## Data set: ionisation energy and minimum direct gap of films with (11-20) faces that contain tellurium

What follows is a table of ionisation energy and minimum direct gap for 10 films with (11-20) faces that contain tellurium, computed with CP2K at the LDA level. The calculations start from crystal structures that had previously been relaxed with PBEsol.

| crystal | crystal structure | film | ionisation energy (eV) | minimum direct gap (eV) |
|---|---|---|---|---|
| Zn5Te3S2(11-20) | R3m | 4.1 Å | 5.74 | 2.683 |
| Pb5Te2S3(11-20) | R-3m | 4.3 Å | 5.04 | 1.411 |
| Zn2HgTe3(11-20) | P3m1 | 4.4 Å | 5.40 | 2.034 |
| CdHg4Te5(11-20) | R3m | 4.6 Å | 5.25 | 1.606 |
| MgTe(11-20) | wurtzite | 11.4 Å | 6.16 | 2.513 |
| Zn2TeS(11-20) | P3m1 | 4.0 Å | 5.96 | 3.012 |
| Zn3Hg2TeS4(11-20) | – | 8 Å, Te at the surface | 5.59 | 1.517 |
| CdPbTe2(11-20) | R-3m | 4.4 Å | 5.11 | 1.344 |
| CdTe(11-20) | wurtzite | 6.9 Å | 5.62 | 1.899 |
| Pb5TeSeS3(11-20) | R3m | 6.4 Å | 4.76 | 0.724 |

The minimum direct gaps and ionisation energies in the table broadly rise together, so that a crystal with a larger minimum direct gap usually also has a higher ionisation energy. An example that runs the other way is Zn5Te3S2(11-20), whose minimum direct gap of 2.683 eV is larger than the 2.513 eV of MgTe(11-20), while its ionisation energy, 5.74 eV, is lower than the 6.16 eV found for MgTe(11-20). Of all entries, MgTe(11-20) has the highest ionisation energy, at 6.16 eV, while Pb5TeSeS3(11-20) has the lowest ionisation energy, at 4.76 eV.